Results for films that contain titanium: work function, density of states near the Fermi level and mean nearest-neighbour distance

Below are work function, density of states near the Fermi level and mean nearest-neighbour distance of 11 films that contain titanium. All values come from PBE calculations run in Quantum ESPRESSO.

```
crystal         crystal structure    film  work function (eV)  DOS within 0.2 eV of the Fermi level (states/eV per atom)  mean nearest-neighbour distance (Å)
HfTi2N3(110)               I4/mmm   6.5 Å                2.58                                                      0.373                                 2.08
ZrTi3N4(11-20)               R-3m   7.7 Å                2.89                                                      0.513                                 2.05
TiAs(11-20)              P6_3/mmc   7.3 Å                4.38                                                      0.841                                 2.50
TiNiSi(100)                  Pnma   6.2 Å                4.60                                                      0.831                                 2.36
HfTi2CN2(110)              I4/mmm   6.6 Å                3.02                                                      0.291                                 2.10
Ti2N(100)                  rutile  12.4 Å                3.30                                                      0.890                                 2.06
Ti2Al3Cu(010)                  Cm   3.8 Å                3.97                                                      1.201                                 2.53
TiNbP2(100)                  Imm2   6.6 Å                4.59                                                      0.994                                 2.43
Zr4TiC5(100)                 C2/m  19.0 Å                3.45                                                      0.304                                 2.23
TiSi2(001)                   Cmcm   3.6 Å                4.32                                                      0.752                                 2.45
TiCu(110)                  P4/nmm   8.8 Å                4.33                                                      0.842                                 2.56
```

The work function and the mean nearest-neighbour distance tend to rise together, with some exceptions. TiNiSi(100) and Ti2Al3Cu(010) run against this: TiNiSi(100) has the larger work function (4.60 eV against 3.97 eV), yet its mean nearest-neighbour distance is smaller, 2.36 Å against 2.53 Å. The work function is largest for TiNiSi(100) and smallest for HfTi2N3(110), at 4.60 eV and 2.58 eV.